We calculated the formation energy, effective hole mass and mean nearest-neighbour distance of 8 crystals that contain gallium with PBEsol, using VASP. The results are collected in the table.

```
crystal      structure  formation energy (eV/atom)  hole mass (mₑ)  mean nearest-neighbour distance (Å)
AlGa3O6             Cm                     -2.2565           3.958                                 1.84
BaGaBH2O3       P6_3/m                     -1.7788           1.814                                 1.66
AlGa2BN4            Pm                     -0.8289           0.609                                 1.74
Sc5Ga2N7          C2/m                     -1.5103           0.417                                 2.18
NaLiGa2Te4         I-4                     -0.5383           0.383                                 2.69
Zn2GaAgS4         Ama2                     -0.6238           0.340                                 2.31
Al6GaAs6P           Cm                     -0.4340           0.232                                 2.43
Al3Ga2InAs6         P1                     -0.3464           0.149                                 2.46
```

The formation energy ranges from -2.2565 eV/atom for AlGa3O6 to -0.3464 eV/atom for Al3Ga2InAs6. In most cases, the crystals with a higher formation energy are those with a smaller effective hole mass. Compare AlGa2BN4 with Sc5Ga2N7. The formation energy of AlGa2BN4 is higher (-0.8289 eV/atom against -1.5103 eV/atom), while its effective hole mass is larger (0.609 mₑ against 0.417 mₑ), contrary to the tendency.